Listed below are the calculated density and transverse speed of sound of 12 crystals of space group I-42m. All values come from PET-OMat-S calculations carried out in UPET 0.3.1.

```
crystal        density (g/cm³)  transverse speed of sound (km/s)
VAu4O4                  10.535                             1.431
Fe2Co6Ni6PdPt           10.052                             2.901
In4SbAsP2                5.034                             2.217
Na4Zn3HgAs4              4.975                             1.819
Zn2AlCuSe4               4.873                             2.426
Mg2GaAgSe4               4.273                             1.907
Be3CoO4                  3.819                             5.049
BeAl2SiAs4               3.778                             3.527
BeAl2SiN4                3.184                             6.663
Li2FeSiO4                3.146                             4.394
Mg2AlCuS4                2.667                             3.109
BeAl2SiP4                2.365                             4.897
```

The highest transverse speed of sound in the table belongs to BeAl2SiN4, at 6.663 km/s, and the lowest to VAu4O4, at 1.431 km/s. In most cases, the crystals with a higher transverse speed of sound are those with a lower density. One exception concerns Be3CoO4 and Mg2AlCuS4. The transverse speed of sound is higher for Be3CoO4 (5.049 km/s) than for Mg2AlCuS4 (3.109 km/s), while the density of Be3CoO4, at 3.819 g/cm³, is higher than that of Mg2AlCuS4, at 2.667 g/cm³. Separating the 4 crystals that contain beryllium from the rest gives a mean transverse speed of sound of 5.034 km/s for the former and 2.526 km/s for the latter.